## Films with (10-10) faces: density of states near the Fermi level and work function

This table covers 10 films with (10-10) faces. For each crystal it gives density of states near the Fermi level and work function. The values come from PBE calculations run in SIESTA 5.4.2. Structure relaxation was done in a separate step with LDA.

| crystal | crystal structure | film | DOS within 0.2 eV of the Fermi level (states/eV per atom) | work function (eV) |
|---|---|---|---|---|
| NbMnGe(10-10) | P-62m | 5.5 Å | 0.9 | 3.8 |
| TiMoN2(10-10) | P-3m1 | 7.3 Å | 0.6 | 3.9 |
| TiO(10-10) | P-62m | 11.4 Å | 0.6 | 3.1 |
| ZrTiN2(10-10) | R-3m | 5.3 Å | 0.5 | 3.3 |
| RbC8(10-10) | P6/mmm | 12.8 Å | 0.5 | 2.6 |
| NbSiC2(10-10) | P6_3mc | 5.5 Å | 0.5 | 3.6 |
| CuSn(10-10) | NiAs type | 10.6 Å | 0.5 | 4.2 |
| Sc2VN3(10-10) | P-3m1 | 10.5 Å | 0.4 | 2.6 |
| TaGeC2(10-10) | P6_3mc | 8.4 Å | 0.3 | 4.1 |
| Ba2TiNbS6(10-10) | P-3m1 | 11.5 Å | 0.1 | 3.4 |

The density of states near the Fermi level does not follow the work function in any clear way here. The highest density of states near the Fermi level in the table is that of NbMnGe(10-10), 0.9 states/eV per atom. The lowest is that of Ba2TiNbS6(10-10), 0.1 states/eV per atom.